### Shear modulus, elastic constant C11, elastic constant C12 and mean nearest-neighbour distance for a set of crystals with the cubic perovskite structure

Using PET-MAD-S 1.6 as implemented in UPET, the shear modulus, elastic constant C11, elastic constant C12 and mean nearest-neighbour distance of 13 crystals with the cubic perovskite structure were calculated. The results are shown below.

| crystal | shear modulus (GPa) | C11 (GPa) | C12 (GPa) | mean nearest-neighbour distance (Å) |
|---|---|---|---|---|
| PbTiO3 | 96.8 | 294.53 | 116.71 | 2.130 |
| CaTiO3 | 113.5 | 361.57 | 101.28 | 2.085 |
| HfPbO3 | 87.6 | 337.74 | 97.24 | 2.236 |
| CaSnO3 | 95.8 | 338.40 | 78.66 | 2.176 |
| KTaO3 | 117.8 | 394.42 | 75.38 | 2.162 |
| CsZnF3 | 35.5 | 107.05 | 60.35 | 2.281 |
| CsHgF3 | 17.8 | 89.85 | 41.65 | 2.483 |
| CsCdF3 | 26.7 | 106.58 | 39.90 | 2.422 |
| KTaSe3 | 36.0 | 146.90 | 34.66 | 2.751 |
| LiCdF3 | 19.2 | 139.08 | 31.44 | 2.348 |
| TlHgCl3 | 12.0 | 60.21 | 23.89 | 2.843 |
| CsScBr3 | 16.3 | 60.24 | 14.91 | 2.941 |
| KBaF3 | 15.6 | 143.75 | -0.06 | 2.521 |

Where the mean nearest-neighbour distance is larger, the elastic constant C12 is mostly lower. For HfPbO3 (mean nearest-neighbour distance 2.236 Å, elastic constant C12 97.24 GPa) and KTaO3 (mean nearest-neighbour distance 2.162 Å, elastic constant C12 75.38 GPa), the tendency fails: the larger mean nearest-neighbour distance belongs to HfPbO3, yet its elastic constant C12 is higher. The mean nearest-neighbour distance is largest for CsScBr3 and smallest for CaTiO3, with values of 2.941 Å and 2.085 Å.